**Band gap, volume per atom and formation energy in a set of crystals that contain oxygen**

Here are 12 crystals that contain oxygen. The columns show band gap, volume per atom and formation energy. These are calculated values. The method is optB88-vdW, and the program is SIESTA. The mean atomic mass is known from the formula alone. The calculations do not produce it.

| crystal | structure | band gap (eV) | volume per atom (Å³) | formation energy (eV/atom) | mean atomic mass (u) |
|---|---|---|---|---|---|
| Ta2O5 | I4/mmm | 1.586 | 19.064 | -2.96 | 63.1 |
| VAlO4 | P6_3mc | 3.303 | 21.718 | -2.80 | 23.7 |
| BaSr2Sn3O9 | P4/mmm | 0.309 | 14.284 | -2.52 | 54.2 |
| Sc2NiSnO6 | P-6m2 | 0.000 | 12.179 | -2.50 | 36.3 |
| MgZnO2 | I4_1/amd | 1.964 | 9.811 | -2.49 | 30.4 |
| PbSO3 | P2_1/m | 3.271 | 15.088 | -1.42 | 57.5 |
| CaZnCu4O6 | Pmm2 | 0.000 | 11.239 | -1.31 | 38.0 |
| PbO | wurtzite | 1.697 | 22.074 | -1.14 | 111.6 |
| Bi2SeO2 | I4/mmm | 0.328 | 19.637 | -1.11 | 105.8 |
| PbSeO3 | P2_1/m | 2.682 | 16.526 | -1.01 | 66.8 |
| IrO2 | I4_1/amd | 0.000 | 12.289 | -0.82 | 74.7 |
| AuO2 | Fmmm | 0.000 | 15.728 | 0.27 | 76.3 |

- AuO2 has the highest formation energy in the table, at 0.27 eV/atom. Ta2O5 has the lowest, at -2.96 eV/atom.
- The mean atomic mass tends to follow the formation energy. Crystals whose formation energy is higher mostly have a mean atomic mass that is higher.
- MgZnO2 and Ta2O5 break this trend. MgZnO2 has the higher formation energy of the two, -2.49 eV/atom against -2.96 eV/atom. Yet its mean atomic mass is lower: 30.4 u against 63.1 u.